### Density of states near the Fermi level and surface energy of films that contain titanium: calculated values

The following table covers 13 films that contain titanium. The density of states near the Fermi level and surface energy given there were calculated in SIESTA with PBE.

| crystal | crystal structure | film | DOS within 0.2 eV of the Fermi level (states/eV per atom) | surface energy (J/m²) |
|---|---|---|---|---|
| TiMo(010) | Cmmm | 7.0 Å | 1.3 | 2.34 |
| TiW(100) | P2_1/m | 10.9 Å | 1.3 | 2.64 |
| Ti2AlAs(100) | Imm2 | 5.1 Å | 1.0 | 1.48 |
| Ti2O(11-20) | CdI2 type | 6.0 Å | 1.0 | 2.33 |
| TiIrSi2(010) | Pmc2_1 | 9.3 Å | 0.7 | 1.69 |
| Ti2N(001) | I4_1/amd | 8.9 Å | 0.6 | 1.99 |
| TiMoN2(10-10) | P-3m1 | 5.0 Å | 0.5 | 1.94 |
| TiAl2(010) | Cmmm | 18.2 Å | 0.5 | 1.65 |
| HfTi5N6(100) | C2/m | 12.9 Å | 0.4 | 1.65 |
| HfTi2N3(110) | I4/mmm | 6.5 Å | 0.4 | 1.39 |
| TiCrN2(110) | P4/mmm | 8.4 Å | 0.3 | 1.24 |
| HfTiCN(110) | P4/mmm | 9.0 Å | 0.3 | 1.41 |
| NaTiO2(11-20) | R-3m | 4.5 Å | 0.2 | 1.15 |

The surface energy ranges from 1.15 J/m² for NaTiO2(11-20) to 2.64 J/m² for TiW(100). There is a general tendency for the density of states near the Fermi level to be higher where the surface energy is higher. This does not hold for TiMoN2(10-10) and Ti2AlAs(100). The surface energy of TiMoN2(10-10) is higher, at 1.94 J/m² against 1.48 J/m², but its density of states near the Fermi level is lower, at 0.5 states/eV per atom against 1.0 states/eV per atom.